This table covers 12 films that contain aluminium. Listed are ionisation energy, electron affinity and minimum direct gap, calculated at the LDA level with CP2K. Structural relaxation was done separately, with PBE, before these runs.

```
crystal              crystal structure    film  ionisation energy (eV)  electron affinity (eV)  minimum direct gap (eV)
Sc3Al2N5(010)                     Immm   6.6 Å                     4.3                    3.63                      0.7
Al3Ga2InSb6(100)                    C2  20.0 Å                     4.8                    4.29                      0.6
Al2O3(0001)                       R-3c   6.6 Å                     7.3                    2.34                      4.9
Al3Ga2As5(11-20)                   R3m   8.1 Å                     5.3                    4.17                      1.5
YAlN2(11-20)                       R3m   3.4 Å                     3.6                    2.22                      1.5
LaAl2BiO6(100)                   I-42m  10.7 Å                     6.4                    4.07                      2.4
AlN(11-20)                    P6_3/mmc   5.0 Å                     5.3                    3.27                      2.1
AlTlAsP(010)                        Pm  18.7 Å                     5.2                    4.65                      0.6
Al3Ga3Bi2SbAs3(010)                 Cm  19.2 Å                     4.5                    4.19                      0.4
Al2GaIn2As5(11-20)                 R3m   6.3 Å                     5.2                    4.79                      0.6
GaAlP2(11-20)                     P3m1  11.7 Å                     5.7                    4.28                      1.7
AlInBi2(11-20)                    R-3m   4.3 Å                     4.7                    4.48                      0.4
```

In most pairs of crystals, the one with the larger minimum direct gap also has the higher ionisation energy. An exception: YAlN2(11-20) has a minimum direct gap of 1.5 eV against 0.6 eV for Al3Ga2InSb6(100), so the larger value, but an ionisation energy of 3.6 eV against 4.8 eV, which is lower. The 3 crystals that contain indium have a mean minimum direct gap of 0.5 eV. The others average 1.8 eV.